## Calculated Fermi velocity and density of states near the Fermi level of crystals of space group P4/mmm

For 10 crystals of space group P4/mmm, we calculated the Fermi velocity and density of states near the Fermi level with SCAN, using VASP. The results are collected in the table below. Before these calculations, the structures had been relaxed with PBE. No calculation was needed for the mean atomic mass, which is given by the formula.

```
crystal,mean atomic mass (u),mean Fermi velocity (×10⁵ m/s),DOS within 0.2 eV of the Fermi level (states/eV per atom)
TiNbC2,41,6.6,0.30
La2ZnAg,113,3.3,0.89
TaNbGe2,105,5.4,0.67
AgAu,152,12.4,0.29
TaNbC2,74,9.0,0.33
TiTaC2,63,7.2,0.28
Al2CoRh,54,3.8,0.33
TaNbSi2,83,6.1,0.60
La2ZnRh,112,4.5,0.73
Ni2PdPt,105,3.6,0.97
```

In most cases, the crystal with the higher Fermi velocity has the lower density of states near the Fermi level. An example that does not fit is TaNbGe2, whose Fermi velocity (5.4 ×10⁵ m/s) is higher than that of Al2CoRh (3.8 ×10⁵ m/s), although its density of states near the Fermi level (0.67 states/eV per atom) is higher than that of Al2CoRh (0.33 states/eV per atom). For the 3 entries that contain carbon, the density of states near the Fermi level averages 0.30 states/eV per atom. The remaining entries average 0.64 states/eV per atom. Down one group (TaNbC2 0.33 states/eV per atom, TaNbSi2 0.60 states/eV per atom, TaNbGe2 0.67 states/eV per atom), the density of states near the Fermi level increases without exception. The highest density of states near the Fermi level belongs to Ni2PdPt, at 0.97 states/eV per atom. The lowest belongs to TiTaC2, at 0.28 states/eV per atom.